**Data set of point defects in crystals that contain platinum: maximum gap near the Fermi level, change in volume per atom and distance to the site's neighbours**

Here you will find 10 point defects in crystals that contain platinum, each with its maximum gap near the Fermi level, change in volume per atom and distance to the site's neighbours. None of these values are measured. They come from r2SCAN+rVV10 calculations run in the unnamed plane-wave code.

| crystal | crystal structure | defect | max. gap near the Fermi level (eV) | change in volume (%) | mean distance to neighbours (Å) |
|---|---|---|---|---|---|
| PtS2 | CdI2 type | Bi-doped, cell of 27 atoms | 0.462 | 5.529 | 2.674 |
| ZrPtTeS3 | P3m1 | Sb-doped, cell of 24 atoms | 0.240 | 2.215 | 2.736 |
| Hf2PtS6 | P-3m1 | I-doped, cell of 36 atoms | 0.843 | 2.104 | 2.927 |
| HfPtSn2S8 | P3m1 | Se-doped, cell of 36 atoms | 1.035 | 0.688 | 2.667 |
| Ti2GaPt2Sb | I-42d | Nb-doped, cell of 24 atoms | 0.911 | 0.559 | 2.887 |
| ZrPtSn | half-Heusler | Pb-doped, cell of 48 atoms | 1.113 | 0.241 | 2.804 |
| PtN2 | Pa-3 | Al-doped, cell of 48 atoms | 1.566 | −0.284 | 2.040 |
| Pt2Sn3S10 | C2/m | Cl-doped, cell of 45 atoms | 1.423 | −0.377 | 2.741 |
| Pt2Bi2O7 | Fd-3m | Ga-doped, cell of 44 atoms | 1.072 | −0.820 | 2.009 |
| Nb2FePtSn2 | I-42d | P-doped, cell of 24 atoms | 0.693 | −1.900 | 2.772 |

Within this set, there is no clear link between maximum gap near the Fermi level and distance to the site's neighbours. Of the crystals listed, I-doped Hf2PtS6 has the largest distance to the site's neighbours (2.927 Å) and Ga-doped Pt2Bi2O7 the smallest (2.009 Å).